### Volume per atom, band gap and formation energy for crystals of space group Pnnm

This table holds calculated volume per atom, band gap and formation energy for 10 crystals of space group Pnnm. The method is r2SCAN, and the program is VASP. The mean atomic mass is not a calculated result. It follows from the formula.

```
crystal  volume per atom (Å³)  band gap (eV)  formation energy (eV/atom)  mean atomic mass (u)
CdCl2                    24.9            3.3                     -1.3260                  61.1
RuS2                     15.4            1.0                     -0.6812                  55.1
SiN                      12.5            2.1                     -1.0238                  21.0
SiGe                     21.3            0.6                      0.0270                  50.4
GaHO2                     7.7            4.2                     -1.7208                  25.7
RuBi2                    24.1            0.0                      0.0877                 173.0
CaI2                     41.9            4.0                     -1.9868                  98.0
Cs2O                     33.0            1.3                     -1.0794                  93.9
MgGe2B2                  15.5            0.0                      0.2893                  38.2
FeB4                      7.1            0.0                     -0.0909                  19.8
```

A higher mean atomic mass tends to go with a larger volume per atom. Against this tendency, the mean atomic mass of RuBi2 exceeds that of Cs2O (173.0 u against 93.9 u), while its volume per atom is smaller: 24.1 Å³ against 33.0 Å³. The largest volume per atom belongs to CaI2 (41.9 Å³), the smallest to FeB4 (7.1 Å³).